### Computed maximum gap near the Fermi level and defect formation energy across point defects in crystals that contain silicon

Below are the maximum gap near the Fermi level and defect formation energy for 7 point defects in crystals that contain silicon, calculated with PBE as implemented in VASP.

| crystal | crystal structure | defect | max. gap near the Fermi level (eV) | defect formation energy (eV) |
|---|---|---|---|---|
| SiO2 | P4_2/mnm | O vacancy, −3.6% biaxial strain in the (001) plane, cell of 23 atoms | 3.553 | 2.28 |
| SiC | P3m1 | C vacancy (site 3 of 5), cell of 39 atoms | 0.711 | 3.55 |
| TiSiC2 | P3m1 | C-on-Si antisite (site 2 of 4), cell of 48 atoms | 0.272 | 4.14 |
| Hf2SiSnO8 | Cmm2 | O vacancy (site 2 of 4), cell of 23 atoms | 2.594 | 4.44 |
| Si4SnC5 | R3m | C vacancy (site 2 of 5), cell of 29 atoms | 0.208 | 4.65 |
| SiSnC2 | P3m1 | C-on-Si antisite (site 1 of 3), cell of 36 atoms | 0.997 | 4.83 |
| Y2Si2O7 | C2/m | O vacancy (site 2 of 3), cell of 32 atoms | 4.172 | 5.62 |

Of all the entries, the O vacancy in Y2Si2O7 shows the highest defect formation energy (5.62 eV) and the O vacancy in SiO2 the lowest (2.28 eV). Comparing the defect formation energy with the maximum gap near the Fermi level row by row, no consistent pattern shows up.